For 8 crystals that contain gallium, formation energy, density and volume per atom were calculated with PBE, using VASP. The results are tabulated below.

| crystal | formation energy (eV/atom) | density (g/cm³) | volume per atom (Å³) |
|---|---|---|---|
| GaMo6Bi (Pm-3) | 0.186 | 10.8 | 16.5 |
| Ga2In2AsN3 (Cm) | 0.031 | 6.1 | 16.6 |
| GaTlAsP (R3m) | −0.029 | 6.0 | 26.1 |
| GaTlAsP (I-4m2) | −0.067 | 6.1 | 26.0 |
| SrGa2Sn2 (Imm2) | −0.281 | 5.6 | 27.4 |
| Al2Ga2SbAs3 (Fmm2) | −0.334 | 4.5 | 25.2 |
| GaIn3Se6 (R3) | −0.441 | 5.8 | 25.6 |
| GaCuO2 (Cmmm) | −1.112 | 5.3 | 13.0 |

At the top of the density range is GaMo6Bi with 10.8 g/cm³. At the bottom is Al2Ga2SbAs3 with 4.5 g/cm³. The table shows a tendency for formation energy to follow density. Crystals with a higher density mostly have a higher formation energy. GaTlAsP (I-4m2) and GaTlAsP (R3m) go against this tendency. GaTlAsP (I-4m2) has the higher density (6.1 g/cm³ against 6.0 g/cm³), yet its formation energy is lower: −0.067 eV/atom against −0.029 eV/atom.